Calculations with PBEsol+D3(BJ) in VASP supply the ionisation energy and minimum direct gap of the 6 films that contain oxygen gathered in the following table. The structures used here had been relaxed beforehand with PBE.

```
crystal        crystal structure                    film  ionisation energy (eV)  minimum direct gap (eV)
SiO2(100)                      –  13 Å, O at the surface                    8.56                      4.5
AlInO3(100)                 C2/m                  12.8 Å                    6.70                      2.4
MgO(110)               rock salt                  18.0 Å                    4.71                      2.1
ZnSnO3(0001)                 R-3                  19.1 Å                    6.88                      1.5
ZnCdO2(11-20)               P3m1                   6.9 Å                    5.88                      0.9
Na6PbO5(100)                I4mm                  11.7 Å                    3.67                      0.2
```

- Across the table, the minimum direct gap is largest for SiO2(100) (4.5 eV) and smallest for Na6PbO5(100) (0.2 eV).
- Crystals with a larger minimum direct gap mostly have a higher ionisation energy as well.
- For AlInO3(100), the minimum direct gap of 2.4 eV exceeds the 1.5 eV of ZnSnO3(0001), yet its ionisation energy is lower, 6.70 eV against 6.88 eV, contrary to the trend.